For 10 crystals with the rock-salt structure, the elastic constant C12 and elastic constant C11 were computed with LAK in VASP 6.6.1, and the results appear in the table.

| crystal | C12 (GPa) | C11 (GPa) |
|---|---|---|
| LiBr | 20 | 45.7 |
| NaCl | 17 | 63.4 |
| LaP | 33 | 159.2 |
| GaN | 137 | 279.6 |
| MgO | 99 | 316.5 |
| YN | 89 | 322.7 |
| NiO | 132 | 424.9 |
| TiN | 124 | 580.9 |
| HfN | 118 | 593.2 |
| TaN | 144 | 708.5 |

The elastic constant C11 and the elastic constant C12 tended to go up together in this table. Not every pair followed this tendency. HfN had the higher elastic constant C11 (593.2 GPa against 279.6 GPa for GaN), yet its elastic constant C12 was lower: 118 GPa against 137 GPa.

The mean elastic constant C12 was 122 GPa for the 5 crystals that contain nitrogen and 60 GPa for the remainder. Among these crystals, TaN had the highest elastic constant C12, at 144 GPa, and NaCl the lowest, at 17 GPa.